## Crystals that contain oxygen: calculated band gap and net spin moment per atom

The following table gives calculated values of band gap and net spin moment per atom for 10 crystals that contain oxygen. The calculations were carried out in VASP at the TASK level. The crystal structures were taken from an earlier relaxation with PBEsol. The column giving the mean atomic mass is determined by the formula of each crystal rather than by the calculations.

```json
[
  {"crystal": "Cd5CuO6", "structure": "P31m", "band gap (eV)": 0.0, "mean atomic mass (u)": 60, "net moment per atom (μB)": 0.08},
  {"crystal": "Cd5NiO6", "structure": "P31m", "band gap (eV)": 0.0, "mean atomic mass (u)": 60, "net moment per atom (μB)": 0.18},
  {"crystal": "SmCuO3", "structure": "cubic perovskite", "band gap (eV)": 0.0, "mean atomic mass (u)": 52, "net moment per atom (μB)": 0.95},
  {"crystal": "GdSiO", "structure": "R-3m", "band gap (eV)": 0.9, "mean atomic mass (u)": 67, "net moment per atom (μB)": 0.00},
  {"crystal": "NiO", "structure": "R-3m", "band gap (eV)": 2.2, "mean atomic mass (u)": 37, "net moment per atom (μB)": 0.00},
  {"crystal": "GdBi2ClO4", "structure": "P4/mmm", "band gap (eV)": 2.2, "mean atomic mass (u)": 84, "net moment per atom (μB)": 0.88},
  {"crystal": "GdInO3", "structure": "P-3m1", "band gap (eV)": 2.6, "mean atomic mass (u)": 64, "net moment per atom (μB)": 1.40},
  {"crystal": "GdInO3", "structure": "P3m1", "band gap (eV)": 3.0, "mean atomic mass (u)": 64, "net moment per atom (μB)": 1.40},
  {"crystal": "Gd2O3", "structure": "P-3m1", "band gap (eV)": 5.0, "mean atomic mass (u)": 72, "net moment per atom (μB)": 2.80},
  {"crystal": "Gd2O3", "structure": "R-3c", "band gap (eV)": 5.6, "mean atomic mass (u)": 72, "net moment per atom (μB)": 2.80}
]
```

Crystals with a larger net spin moment per atom tend to have a larger band gap as well, although the trend is not strict. Not all crystals follow the trend, as SmCuO3 and NiO show. The net spin moment per atom is larger for SmCuO3 (0.95 μB versus 0.00 μB), but the band gap of SmCuO3, 0.0 eV, is smaller than that of NiO, 2.2 eV.

In the results for Cd5NiO6 and GdSiO, the expected ordering is broken once more, as the band gap of Cd5NiO6, 0.0 eV, is smaller than the 0.9 eV of GdSiO, even though Cd5NiO6 has the larger net spin moment per atom, with 0.18 μB compared with 0.00 μB. The 6 crystals that contain gadolinium have a mean net spin moment per atom of 1.55 μB, while the remaining crystals average 0.30 μB.